Calculations with PBEsol, performed in VASP, provide the volume per atom, density and effective hole mass of the 8 crystals of space group Cm gathered in the following table.

| crystal | volume per atom (Å³) | density (g/cm³) | hole mass (mₑ) |
|---|---|---|---|
| Al4InSb5 | 30.3 | 4.56 | 0.16 |
| AlInSbP | 26.9 | 4.55 | 0.18 |
| Si7Ge | 20.3 | 2.75 | 0.20 |
| Al2Ga3P5 | 20.2 | 3.43 | 0.26 |
| Cd3Pb9Te6SeS5 | 28.0 | 7.91 | 0.27 |
| Mg5HgTe6 | 33.6 | 4.48 | 0.33 |
| Zn3In3As2PTe3 | 27.6 | 5.53 | 0.42 |
| Al2In3N5 | 13.3 | 5.86 | 0.88 |

There is no evident connection here between the volume per atom and the effective hole mass.